**Computed density and volume per atom for crystals that contain sodium**

For 7 crystals that contain sodium, the density and volume per atom given in the table were obtained from PET-MAD-S 1.6 calculations performed with UPET. The mean atomic mass requires no calculation, as it is fixed by the chemical formula.

| crystal | structure | density (g/cm³) | volume per atom (Å³) | mean atomic mass (u) |
|---|---|---|---|---|
| Na2S | antifluorite | 1.88 | 22.99 | 26.01 |
| Na4SeS | P4/mmm | 2.30 | 24.40 | 33.83 |
| K3NaF4 | Pm-3m | 2.55 | 17.63 | 27.03 |
| Na2NbNO6 | R32 | 2.92 | 14.18 | 24.89 |
| Na3YBr6 | Fm-3m | 3.07 | 34.48 | 63.73 |
| KNaPbP2 | P-4m2 | 3.41 | 32.22 | 66.25 |
| NaSrAs | P-62m | 3.80 | 27.04 | 61.84 |

In general, a larger volume per atom goes along with a higher mean atomic mass in this set. This trend does not hold for every pair, however. Of Na2S and K3NaF4, Na2S has the larger volume per atom (22.99 Å³ against 17.63 Å³), yet its mean atomic mass (26.01 u) is lower than that of K3NaF4 (27.03 u). The volume per atom ranges from 14.18 Å³ for Na2NbNO6 to 34.48 Å³ for Na3YBr6.